## Calculated maximum atomic spin moment and maximum gap near the Fermi level for point defects in crystals that contain oxygen

Here you will find calculated values of the maximum atomic spin moment and maximum gap near the Fermi level for 14 point defects in crystals that contain oxygen. The calculations were done with r2SCAN+D3(BJ) in the unnamed plane-wave code. The calculations use structures that had first been relaxed with r2SCAN.

```
crystal,crystal structure,defect,max. spin moment of an atom (μB),max. gap near the Fermi level (eV)
Hf3Ti3N4O6,Amm2,16.7% Cl,0.62,0.9
K2WO4,C2/m,"W vacancy, cell of 27 atoms",1.43,2.4
Y2Sc4O9,R3,"Sc vacancy (5-fold site), cell of 59 atoms",0.49,2.9
CsBe2BO3F2,R32,"Cl-doped, cell of 36 atoms",0.14,6.0
LiNbO3,R3c,"N-doped, cell of 40 atoms",0.63,1.6
MgSc2GeO6,P2_1/c,"F-doped, cell of 40 atoms",0.13,3.5
LaNbO4,I4_1/a,25% Hf,0.14,4.4
ZrTi3O8,Cmmm,"Ti vacancy (site 2 of 2), cell of 23 atoms",1.15,1.7
Ta2O5,Cmmm,"N-doped, cell of 28 atoms",0.59,1.7
HfTi2VO8,Pm,"Hf-on-Ti antisite (site 2 of 2), cell of 24 atoms",0.79,0.8
LuVO4,I4_1/amd,"V vacancy, cell of 35 atoms",1.09,1.5
ScHfTaO6,P4_2nm,"Sc vacancy, cell of 35 atoms",0.54,3.2
Y2O3,R-3c,"Li interstitial, cell of 31 atoms",0.08,4.0
Nb2Cu3O8,P-1,"Ti-doped, cell of 26 atoms",0.67,1.0
```

Looking at the maximum gap near the Fermi level and the maximum atomic spin moment side by side, one tends to fall as the other rises. Not every pair follows the trend. The W vacancy in K2WO4, whose maximum gap near the Fermi level is larger than that of Hf3Ti3N4O6 with 16.7% Cl (2.4 eV versus 0.9 eV), has a maximum atomic spin moment of 1.43 μB, which is larger than the 0.62 μB found for Hf3Ti3N4O6 with 16.7% Cl. Likewise, the Ti vacancy in ZrTi3O8 has a larger maximum gap near the Fermi level than Ti-doped Nb2Cu3O8 (1.7 eV and 1.0 eV), yet the maximum atomic spin moment of the Ti vacancy in ZrTi3O8 (1.15 μB) is larger than the maximum atomic spin moment of Ti-doped Nb2Cu3O8 (0.67 μB). The largest maximum gap near the Fermi level in the table belongs to Cl-doped CsBe2BO3F2, at 6.0 eV. The smallest belongs to the Hf-on-Ti antisite in HfTi2VO8, at 0.8 eV.